### Computed density, minimum optical phonon frequency and minimum direct gap of crystals that contain cadmium

We run r2SCAN+rVV10 calculations in the unnamed code on 11 crystals that contain cadmium and collect their density, minimum optical phonon frequency and minimum direct gap in the table below.

| crystal | density (g/cm³) | min. optical phonon at Γ (cm⁻¹) | minimum direct gap (eV) |
|---|---|---|---|
| CdPbI4 (P3m1) | 5.894 | 15.62 | 2.70 |
| CdPbI4 (R-3m) | 5.892 | 15.71 | 2.68 |
| Zn2Cd2SeS3 (P3m1) | 4.819 | 19.24 | 1.31 |
| CdHgS2 (P3m1) | 6.181 | 27.34 | 0.56 |
| Cd2AsI (P3m1) | 5.363 | 27.98 | 0.15 |
| Cd2TeSe (R3m) | 5.701 | 28.34 | 0.62 |
| Cd2SeS (P4/nmm) | 6.535 | 43.08 | 1.09 |
| CdMoTeO6 (P-42_1m) | 5.764 | 46.04 | 3.54 |
| CdZnS2 (P3m1) | 4.548 | 51.61 | 1.86 |
| ZnCdO2 (P3m1) | 6.332 | 62.01 | 0.37 |
| MgCdS2 (P3m1) | 3.507 | 62.10 | 2.47 |

MgCdS2 has the highest minimum optical phonon frequency in the table, 62.10 cm⁻¹, and CdPbI4 (P3m1) has the lowest, 15.62 cm⁻¹. Knowing the density of a crystal here tells us little about its minimum optical phonon frequency. If we split the table, the 3 crystals that contain iodine average 19.77 cm⁻¹ in minimum optical phonon frequency, while the rest average 42.47 cm⁻¹.